A table of Young's modulus, Poisson's ratio and elastic constant C44 for elemental crystals

The table lists Young's modulus, Poisson's ratio and elastic constant C44 for 20 elemental crystals. All values were obtained from LDA calculations in CP2K 2026.2.

```
crystal  structure  Young's modulus (GPa)  Poisson's ratio  C44 (GPa)
C          diamond                 1183.3             0.07      600.1
Fe             bcc                  284.4             0.31      133.3
Co             hcp                  329.2             0.29      116.2
Si         diamond                  161.0             0.22       78.7
Si             R-3                  163.3             0.20       68.2
Ge        I4_1/amd                  133.8             0.20       67.8
Ge         diamond                  131.9             0.20       66.9
Se          P3_121                   64.7             0.22       49.6
Te          P3_121                   62.1             0.24       49.2
Te          P3_221                   62.2             0.24       49.1
Ge          I4/mmm                   97.3             0.26       41.2
As             bcc                   89.1             0.35       36.5
Sn         diamond                   69.3             0.25       34.7
As           Pm-3m                  112.7             0.30       26.9
Sn        I4_1/amd                   64.3             0.32       26.4
Si           Pm-3m                   83.1             0.37       14.9
Ge           Pm-3m                   75.8             0.34       14.3
V              bcc                   73.8             0.44        8.6
Na             bcc                    8.7             0.34        6.7
K              bcc                    3.8             0.35        3.1
```

The data show a tendency for elastic constant C44 to be higher where Young's modulus is higher. An exception is Si (Pm-3m), whose Young's modulus of 83.1 GPa exceeds that of Te (P3_121) (62.1 GPa), yet whose elastic constant C44 (14.9 GPa) is lower than that of Te (P3_121) (49.2 GPa). An additional deviation involves As (Pm-3m) and Se. Despite a higher Young's modulus of 112.7 GPa against 64.7 GPa for Se, As (Pm-3m) has an elastic constant C44 of 26.9 GPa, which is lower than the value of 49.6 GPa for Se.